For 13 films with (110) faces that contain tin, the ionisation energy, minimum direct gap and electron affinity were calculated with r2SCAN in the unnamed code. The results are given in the following table.

\begin{tabular}{lrrrrr}
\hline
crystal & crystal structure & film & ionisation energy (eV) & minimum direct gap (eV) & electron affinity (eV) \\
\hline
ThPdSn(110) & half-Heusler & 14.2 Å & 3.5 & 0.194 & 3.356 \\
Be5Sn5As4P6(110) & – & 10 Å, As at the surface & 5.1 & 0.639 & 4.558 \\
Sn3TeSe3S2(110) & – & 8 Å, Te at the surface & 5.5 & 0.641 & 4.904 \\
SnSeS(110) & Imma & 13.5 Å & 6.0 & 0.769 & 5.279 \\
Sn(110) & diamond & 9.5 Å, H-capped & 4.7 & 0.783 & 3.872 \\
CdSn4Se5(110) & I4/m & 13.2 Å & 4.3 & 0.882 & 3.762 \\
BeSnP2(110) & – & 10 Å, P at the surface & 5.4 & 0.915 & 4.704 \\
GeSn4Te5(110) & I4 & 13.9 Å & 4.6 & 1.038 & 3.555 \\
BeSnAs2(110) & I-42d & 4.0 Å & 5.4 & 1.444 & 4.332 \\
SnPbO3(110) & Cmcm & 12.4 Å & 5.6 & 2.190 & 3.435 \\
SnO2(110) & Pbcn & 3.7 Å & 8.0 & 2.283 & 5.719 \\
Sr2SnO4(110) & Cmce & 10.4 Å & 5.3 & 2.840 & 2.565 \\
SnSiO4(110) & C222\_1 & 10.2 Å & 8.7 & 3.428 & 5.529 \\
\hline
\end{tabular}

The ionisation energy ranges from 3.5 eV for ThPdSn(110) to 8.7 eV for SnSiO4(110). The data indicate that ionisation energy and electron affinity tend to increase together. A higher ionisation energy is mostly accompanied by a larger electron affinity. The tendency is not followed by SnPbO3(110) and Be5Sn5As4P6(110). Here SnPbO3(110) has the higher ionisation energy, 5.6 eV compared with 5.1 eV, while its electron affinity of 3.435 eV is smaller than the value of 4.558 eV for Be5Sn5As4P6(110). A close match in ionisation energy does not imply a close match in electron affinity. The ionisation energy of Sn3TeSe3S2(110) is 5.5 eV and that of SnPbO3(110) is 5.6 eV, while the corresponding electron affinities are 4.904 eV and 3.435 eV. A mean ionisation energy of 6.9 eV is obtained for the 4 crystals that contain oxygen, against 4.9 eV for all others.